Listed below are 13 crystals that contain magnesium together with their minimum direct gaps, as obtained from calculations with DD-r2SCANH in the unnamed code. The crystal structures had been relaxed with r2SCAN beforehand. No calculation is involved in the mean atomic mass, which is fixed by the chemical formula.

```
crystal	mean atomic mass (u)	minimum direct gap (eV)
MgSiO3 (Cmcm)	20	9.00
MgO (CsCl type)	20	7.02
MgO (R-3m)	20	7.82
Mg2SiGeO6 (C2/m)	25	7.34
MgTiN2 (P3m1)	25	2.92
Mg2SnO4 (Pbam)	33	6.38
Mg2GeSnO6 (C2/m)	34	5.60
La2MgSiO6 (R-3)	43	6.56
La2MgTiO6 (R-3)	45	5.69
MgSe (rock salt)	52	4.35
La2MgHfO6 (R-3)	58	7.29
MgHfN2 (I4_1/amd)	58	2.03
MgCd2Se3 (Cc)	81	2.75
```

The largest minimum direct gap in the table belongs to MgSiO3 (9.00 eV), whereas the smallest minimum direct gap is found for MgHfN2 (2.03 eV). The minimum direct gap and the mean atomic mass show a broad tendency to run in opposite directions. Crystals with a larger minimum direct gap mostly have a lower mean atomic mass.

Against this tendency, La2MgHfO6 has a larger minimum direct gap than MgTiN2 (7.29 eV and 2.92 eV) but a higher mean atomic mass (58 u and 25 u). With a minimum direct gap of 7.34 eV, Mg2SiGeO6 is nearly matched by La2MgHfO6 (7.29 eV) in this respect, yet the mean atomic mass differs markedly, being 25 u for Mg2SiGeO6 and 58 u for La2MgHfO6.